The maximum zone-centre phonon frequency without LO shift, minimum optical phonon frequency and mean nearest-neighbour distance of crystals that contain lithium

The 12 crystals that contain lithium in the table below are compared by their maximum zone-centre phonon frequency without LO shift, minimum optical phonon frequency and mean nearest-neighbour distance. Every entry is a calculated value, obtained with MACE-MPA-0 as implemented in MACE 0.3.16.

```
crystal	max. phonon at Γ, no LO shift (cm⁻¹)	min. optical phonon at Γ (cm⁻¹)	mean nearest-neighbour distance (Å)
LiAuGe (P6_3/mmc)	311	36.2	2.70
LiAg2 (P-62m)	311	40.8	2.73
Li2GaPd (F-43m)	379	138.8	2.64
SrLi4Se2I2 (P4/mmm)	403	22.4	2.73
LiAl2Pd (Heusler)	430	184.8	2.64
LiInPb2O6 (Pmm2)	600	-62.5	2.09
Li2FeOsN6 (R-3)	695	-146.6	1.92
Li2Nb2CdO7 (I4/mmm)	746	-117.0	2.06
LiHf2AlO6 (P4/mmm)	808	-332.5	2.19
Li2La2Si3O10 (I4/mmm)	1047	-217.5	1.86
CaLi2MgAsPO8 (P3)	1055	-103.2	1.77
LiCdH2 (P4/mmm)	1065	-329.9	2.14
```

Among these crystals, LiAl2Pd has the highest minimum optical phonon frequency, at 184.8 cm⁻¹, and LiHf2AlO6 the lowest, at -332.5 cm⁻¹. As a rule, though not without exceptions, the maximum zone-centre phonon frequency without LO shift falls as the minimum optical phonon frequency rises. One departure from the rule concerns LiAl2Pd and LiAuGe. Although LiAl2Pd has the higher minimum optical phonon frequency (184.8 cm⁻¹, compared with 36.2 cm⁻¹), its maximum zone-centre phonon frequency without LO shift of 430 cm⁻¹ is higher than the 311 cm⁻¹ of LiAuGe. A further departure from the trend concerns CaLi2MgAsPO8 and Li2FeOsN6. Although the minimum optical phonon frequency of CaLi2MgAsPO8 is higher, at -103.2 cm⁻¹ compared with -146.6 cm⁻¹, its maximum zone-centre phonon frequency without LO shift is higher, with 1055 cm⁻¹ against 695 cm⁻¹ for Li2FeOsN6. Separating out the 5 crystals that contain oxygen gives an average minimum optical phonon frequency of -166.5 cm⁻¹ for this group and -7.6 cm⁻¹ for all others.

The phonon frequencies in the table follow the usual convention, in which an imaginary frequency is written as a negative number. Any such value signals that the structure cannot remain stable in this form.